Given below: mean nearest-neighbour distance and surface energy of 7 films with (101) faces. All values were calculated with MACE-MPA-0, using MACE 0.3.16.

```
crystal        crystal structure    film  mean nearest-neighbour distance (Å)  surface energy (J/m²)
Sc3AuRu2(101)             P4/mmm  12.3 Å                               2.7103                  1.885
Ti2Pd(101)                I4/mmm   5.9 Å                               2.6947                  1.952
RbFe2As2(101)             I4/mmm   7.2 Å                               2.5761                  0.698
CaCo2As2(101)             I4/mmm   7.5 Å                               2.4200                  0.949
BaNi2P2(101)              I4/mmm   7.5 Å                               2.4112                  0.831
Sm2SbO2(101)              I4/mmm   3.7 Å                               2.4011                  0.699
CuO(101)                P4_2/mmc  10.2 Å                               1.8975                  0.540
```

The mean nearest-neighbour distance tends to be larger where the surface energy is higher. An exception: the surface energy of BaNi2P2(101) is higher than that of RbFe2As2(101) (0.831 J/m² against 0.698 J/m²), but its mean nearest-neighbour distance is smaller (2.4112 Å against 2.5761 Å).